Calculated volume per atom and band gap of crystals of space group Fm-3m that contain lead

This table contains calculated values of volume per atom and band gap for 15 crystals of space group Fm-3m that contain lead. All calculations were done in ABINIT 10.8.3 using PBE.

```
crystal    volume per atom (Å³)  band gap (eV)
TlPb3                     31.96          0.000
SnPb3                     31.23          0.000
HfSnPb2O6                 14.14          2.525
ScPb2SbO6                 13.70          2.681
Pb2SbPO6                  12.99          1.937
ZrSnPb2O6                 14.32          2.472
Ba2SnPbO6                 15.41          0.000
TiSnPb2O6                 13.21          2.554
NbSnPb2O6                 14.10          0.000
InPb3                     31.07          0.000
GaPb3                     29.51          0.000
ZrNbPb2O6                 14.17          0.000
ZnPb3                     28.78          0.000
ScTaPb2O6                 13.73          2.616
ZrTiPb2O6                 13.52          2.435
```

- The volume per atom ranges from 12.99 Å³ for Pb2SbPO6 to 31.96 Å³ for TlPb3.
- For most crystals in the table, a larger band gap corresponds to a smaller volume per atom.
- The trend is broken by ScTaPb2O6 and Pb2SbPO6. With 2.616 eV, ScTaPb2O6 has a larger band gap than Pb2SbPO6 with 1.937 eV, but the volume per atom of ScTaPb2O6 (13.73 Å³) is larger than that of Pb2SbPO6 (12.99 Å³).
- Of the crystals in the table, 10 contain oxygen. Their mean volume per atom is 13.93 Å³, while that of the others is 30.51 Å³.
- In the series TiSnPb2O6 13.21 Å³, ZrSnPb2O6 14.32 Å³, HfSnPb2O6 14.14 Å³, one element is replaced by the next one down its group, but the volume per atom does not change in one direction throughout.

Measured band gaps are usually larger than those calculated with PBE. Volumes calculated with PBE are usually slightly larger than measured ones, which makes the densities slightly too low.